The table below lists 8 point defects in crystals that contain nitrogen with their gap between filled and empty levels and maximum atomic spin moment, all calculated with r2SCAN+D4 in the unnamed plane-wave code. These runs start from structures that had already been relaxed with r2SCAN.

```
crystal     crystal structure                                      defect  gap between filled and empty levels (eV)  max. spin moment of an atom (μB)
Al2Ga3InN6                 Cm  Ga vacancy (site 3 of 3), cell of 35 atoms                                      0.07                               0.5
GaAl3N4                    Pm                  Cd-doped, cell of 32 atoms                                      0.21                               0.4
Al2InN3                    Cm     far pair of C dopants, cell of 36 atoms                                      0.36                               0.4
Ba2ZnAsN               P2_1/m            N interstitial, cell of 31 atoms                                      0.62                               0.2
NaCNO                     R3m                 N vacancy, cell of 51 atoms                                      0.00                               0.2
AlGa2N3                    Cm   N vacancy (site 3 of 6), cell of 35 atoms                                      0.00                               0.1
AlN                  wurtzite                 N vacancy, cell of 47 atoms                                      0.66                               0.0
LiNO3                    R-3c                Li vacancy, cell of 29 atoms                                      0.00                               0.0
```

There is no clear trend between the maximum atomic spin moment and the gap between filled and empty levels here. The 3 crystals that contain gallium have a mean maximum atomic spin moment of 0.3 μB, against 0.2 μB for the rest.